Volume per atom and density of states near the Fermi level of crystals that contain gallium

The table lists volume per atom and density of states near the Fermi level for 9 crystals that contain gallium. All values were calculated with PBEsol in VASP 6.6.1.

| crystal | structure | volume per atom (Å³) | DOS within 0.2 eV of the Fermi level (states/eV per atom) |
|---|---|---|---|
| TaGaGeC | R3m | 16.089 | 0.503 |
| GaBi | CsCl type | 24.449 | 0.558 |
| Ga2CuGeN4 | P-6m2 | 10.885 | 0.144 |
| Ga3AsPN | Cm | 17.756 | 0.017 |
| YGaSn | P-62m | 22.552 | 0.400 |
| Zn2Ga2C3 | R3m | 12.164 | 0.474 |
| AlGaNiRu | P4mm | 12.594 | 0.348 |
| GaNi3 | Fm-3m | 11.018 | 0.772 |
| VGaC2 | P3m1 | 11.923 | 0.281 |

In this table the density of states near the Fermi level neither rises nor falls with the volume per atom in any clear way.